## Calculated volume per atom and density for crystals of space group I-43d

For 8 crystals of space group I-43d, the volume per atom and density were calculated with PBEsol using VASP. The results are collected in the following table. Unlike the other columns, the mean atomic mass is derived from the formula alone and not from the calculations.

| crystal | volume per atom (Å³) | mean atomic mass (u) | density (g/cm³) |
|---|---|---|---|
| La3Pt3As4 | 21.8 | 130 | 9.9 |
| La3Pt3Sb4 | 24.4 | 149 | 10.1 |
| Ge3Sb4 | 23.4 | 101 | 7.1 |
| Si3P4 | 18.0 | 30 | 2.7 |
| Al | 17.4 | 27 | 2.6 |
| Ge3P4 | 19.6 | 49 | 4.1 |
| Y3Au3Sb4 | 23.5 | 134 | 9.5 |
| La3Pt3Bi4 | 25.8 | 184 | 11.8 |

Ordering the crystals by mean atomic mass shows that the volume per atom mostly follows. Those with a higher mean atomic mass usually have a larger volume per atom. Against this tendency, La3Pt3As4 has a higher mean atomic mass than Ge3Sb4 (130 u and 101 u) but a smaller volume per atom (21.8 Å³ and 23.4 Å³). The series La3Pt3As4 21.8 Å³, La3Pt3Sb4 24.4 Å³, La3Pt3Bi4 25.8 Å³ replaces one element by successive members further down the same group. The volume per atom increases with every step.